# Distance to the site's neighbours and change in volume per atom of point defects in crystals that contain copper

For each of 6 point defects in crystals that contain copper, distance to the site's neighbours and change in volume per atom are given. These were obtained with PET-MAD-S 1.6, run in UPET 0.3.1.

```
crystal       crystal structure                      defect  mean distance to neighbours (Å)  change in volume (%)
Zr6CuBi2                  P-62m                    16.7% Hf                           3.2145                  -0.7
CuSn2Sb3                     Cc  Pb-doped, cell of 36 atoms                           2.9500                   0.5
Sr2ZnCu2S2O2             I4/mmm                      25% Cl                           2.9384                   4.1
Al5Cu3                       Pm                    8.33% Ag                           2.7587                   1.6
Al3Cu2                   I4/mmm  Si-doped, cell of 25 atoms                           2.7316                  -0.7
Cu2SeS                     P3m1                    16.7% Sb                           2.5944                   0.7
```

No consistent trend links the change in volume per atom to the distance to the site's neighbours across these crystals.